The density and Poisson's ratio of 9 crystals that contain oxygen were computed at the SevenNet-0+D3(BJ) level with SevenNet. The table below collects the results. The mean atomic mass required no calculation. It was determined from the formula of each crystal.

```
crystal,mean atomic mass (u),density (g/cm³),Poisson's ratio
Li2SnO3 (Cmc2_1),30.1,4.17,0.314
ZnO (P4_2/mnm),40.7,5.32,0.397
Sc2AlGaO6 (R3),28.3,4.55,0.307
Bi3As5O12 (P1),59.7,6.09,0.314
Al4SnPbO8 (Pm),40.1,4.68,0.271
GaInCu2O4 (Pmma),47.0,6.21,0.384
MgSc4ZnO8 (F-43m),28.4,3.93,0.315
ZrGeO4 (Cmmm),38.0,5.57,0.294
TiO2 (rutile),26.6,4.21,0.317
```

In these results, mean atomic mass and Poisson's ratio did not appear to be related in any clear way. A similar mean atomic mass did not mean a similar Poisson's ratio: ZnO and Al4SnPbO8 had 40.7 u and 40.1 u, yet 0.397 and 0.271.